### Computed density of states near the Fermi level and work function for films with (100) faces

The table we put together listed the density of states near the Fermi level and work function of 8 films with (100) faces, all calculated with optPBE-vdW in VASP 6.6.1. The structures we used had already been relaxed with r2SCAN, a different method from the one used here.

| crystal | crystal structure | film | DOS within 0.2 eV of the Fermi level (states/eV per atom) | work function (eV) |
|---|---|---|---|---|
| LaTiO3(100) | Pnma | 5.6 Å | 0.6 | 2.9 |
| Sc5GeTe4(100) | I4/m | 9.1 Å | 0.7 | 3.5 |
| BaAg2Ge2(100) | I4/mmm | 4.6 Å | 0.7 | 3.6 |
| Nb5W2(100) | I4/mmm | 8.0 Å | 1.0 | 4.0 |
| WMo8(100) | I4/mmm | 9.4 Å | 1.0 | 4.1 |
| Ba2Cu3O5(100) | Cmmm | 7.9 Å | 0.8 | 4.2 |
| BaPt4Si4(100) | I4/m | 8.4 Å | 0.3 | 4.4 |
| GaNi7P2(100) | I4/mmm | 3.6 Å | 0.9 | 4.9 |

Here work function did not follow density of states near the Fermi level in either direction in any clear way. Looking down the work function column, GaNi7P2(100) came out on top with 4.9 eV, while LaTiO3(100) was at the other end with 2.9 eV.